Surface energy and mean nearest-neighbour distance of films that contain gallium

UPET 0.3.1 was used to calculate the surface energy and mean nearest-neighbour distance of 13 films that contain gallium with PET-OMAD-S, and the results were entered in the table.

```
crystal,crystal structure,film,surface energy (J/m²),mean nearest-neighbour distance (Å)
AlGaBiAs(11-20),R3m,10.8 Å,0.39,2.528
Ga3Ge2(10-11),R-3m,7.9 Å,0.46,2.661
GaInAs2(010),Cm,4.1 Å,0.49,2.465
Ga4InSb2As3(010),Cm,6.3 Å,0.55,2.501
NaGa4(100),I4/mmm,6.3 Å,0.60,2.681
AlGa4SbAs4(010),Cm,8.1 Å,0.62,2.461
Ga2InP3(010),Imm2,11.8 Å,0.83,2.367
AlGa2P3(11-20),P3m1,7.8 Å,0.92,2.330
ScGaN2(001),Fd-3m,4.4 Å,0.99,2.106
GaInO3(0001),R-3,14.1 Å,1.16,1.988
GaIn3N4(11-20),R3m,5.2 Å,1.46,2.010
VGaC2(11-20),P6_3mc,8.3 Å,1.97,1.879
Y2ScGaN4(11-20),R3m,4.9 Å,2.31,2.106
```

Crystals with a larger mean nearest-neighbour distance tended to have a lower surface energy. The tendency did not hold for Y2ScGaN4(11-20) and GaInO3(0001). With a larger mean nearest-neighbour distance (2.106 Å against 1.988 Å), Y2ScGaN4(11-20) nevertheless had the higher surface energy of the two (2.31 J/m² against 1.16 J/m²). No crystal in the table exceeded NaGa4(100) in mean nearest-neighbour distance, which came to 2.681 Å, and none fell below VGaC2(11-20), at 1.879 Å.